Crystals that contain gold and their calculated band gaps

Calculated values of the band gaps for 17 crystals that contain gold are summarized below. The calculations used PBE0@PBE as implemented in GPAW. The crystal structures had been relaxed with PBEsol before these calculations. The mean atomic mass is given for reference and follows from the formula, not from the calculations.

| crystal | band gap (eV) | mean atomic mass (u) |
|---|---|---|
| ZrCdAu6Se4S2 (P1) | 1.6 | 126 |
| CsAu (CsCl type) | 1.7 | 165 |
| ZrCdAu6SeS5 (P1) | 1.8 | 116 |
| ZrCdAu6Se6 (R3) | 1.8 | 133 |
| AgAuI2 (R3m) | 1.8 | 140 |
| AgAuS (Cmcm) | 1.9 | 112 |
| ZrCdAu6S6 (R3) | 1.9 | 113 |
| Au2GeS3 (Fdd2) | 1.9 | 94 |
| LiAu7O4 (C2/m) | 2.1 | 121 |
| Au3AsS3 (R3c) | 2.7 | 109 |
| AuCl (I4_1/amd) | 2.7 | 116 |
| Au6AsPS6 (R3) | 2.9 | 106 |
| Au3PS3 (R3c) | 3.0 | 103 |
| CsAuO (Cmcm) | 3.1 | 115 |
| Li12Au4SO11 (Amm2) | 3.6 | 39 |
| AuAsP2O7 (C2) | 4.4 | 41 |
| AuBiP2O7 (C2) | 5.3 | 53 |

As a rule, though not without exceptions, the crystals with the higher mean atomic masses show the smaller band gaps. An example that departs from the trend is CsAuO. Its mean atomic mass of 115 u lies above the 94 u of Au2GeS3, yet its band gap is larger: 3.1 eV against 1.9 eV. The same kind of deviation appears for AuCl relative to AgAuS, since AuCl combines a higher mean atomic mass (116 u, compared with 112 u) with a larger band gap (2.7 eV, compared with 1.9 eV).